This table contains 6 crystals with the rock-salt structure with their maximum atomic spin moment, elastic constant C11, volume per atom and elastic constant C12, calculated with PBEsol in VASP.

```
crystal,max. spin moment of an atom (μB),C11 (GPa),volume per atom (Å³),C12 (GPa)
VS,1.4,256.1,13.97,2
EuTe,6.6,112.6,32.33,4
FeTe,2.4,198.0,18.88,8
GdBi,6.8,142.1,31.16,13
GdSb,6.8,157.7,29.40,13
CoH,1.1,405.4,6.07,155
```

Among the crystals listed, volume per atom is largest for EuTe and smallest for CoH, with 32.33 Å³ and 6.07 Å³ respectively. Ordering the table by elastic constant C11 gives the sequence obtained by volume per atom, reversed, without exception.